Listed here are 6 sheets that contain manganese with their band gap and maximum atomic spin moment. I obtained every value from rSCAN calculations run in GPAW 26.7.0. Structural relaxation was done separately, with PBEsol, before these runs.

| crystal | band gap (eV) | max. spin moment of an atom (μB) |
|---|---|---|
| MnPS3 | 0.253 | 4.2 |
| MnCdCl4 | 2.981 | 4.4 |
| MnPSe3 | 0.000 | 4.2 |
| MnCdBr2Cl2 | 2.829 | 4.4 |
| MnPTe3 | 0.000 | 2.9 |
| MnFePBr | 0.000 | 2.8 |

I see a general tendency for band gap and maximum atomic spin moment to increase together.